This table gives band gaps for 11 crystals that contain selenium. None of these values are measured. They come from mBJ calculations carried out in VASP. The crystal structures had been relaxed with r2SCAN before these calculations. The mean atomic mass in the table is not a result of the calculations. It follows directly from the formula.

| crystal | mean atomic mass (u) | band gap (eV) |
|---|---|---|
| NaMgAlSe3 (C2/c) | 51.9 | 2.367 |
| MgZnCd2Se4 (Pm) | 78.8 | 2.313 |
| YAgSe2 (P2_12_12_1) | 88.7 | 1.739 |
| HfSnSe2S2 (C2) | 86.5 | 1.699 |
| NaCrSe2 (R-3m) | 58.2 | 1.664 |
| MnGaSe2I (P2/m) | 81.9 | 1.022 |
| Pb5Se4S (Immm) | 138.4 | 1.010 |
| InAgTeSe (I2_12_12_1) | 107.3 | 0.966 |
| CaWSe4 (I4_1/a) | 90.0 | 0.805 |
| Sn4TeSe3 (Cmmm) | 104.9 | 0.000 |
| Hg3TeSe2 (P3m1) | 147.9 | 0.000 |

Crystals with a higher mean atomic mass mostly have a smaller band gap, though this is a tendency and not a strict rule. Compare YAgSe2 with NaCrSe2. Although YAgSe2 has the higher mean atomic mass (88.7 u versus 58.2 u), its band gap of 1.739 eV is larger than the 1.664 eV of NaCrSe2.